We calculated the minimum direct gaps of 8 crystals that contain bismuth. The calculations used mBJ and were run in VASP 6.6.1. The crystal structures were relaxed beforehand with another method, r2SCAN. Unlike the other columns, the mean atomic mass was not calculated. It is taken from the formula.

```
crystal,structure,minimum direct gap (eV),mean atomic mass (u)
Cs2AgBiCl6,Fm-3m,3.5,80
La2AlBiO6,P-6m2,3.5,61
AlBiO3,P6_3/mmc,3.0,57
Ba2NbBiO6,I4/m,2.8,67
Ca2NbBiO6,I4/m,2.6,48
Sc2AlBiO6,P-6m2,2.6,42
YBiO4,C2/c,2.1,60
TlBiS2,R-3m,1.1,119
```

In this table, the minimum direct gap and the mean atomic mass show no clear relation.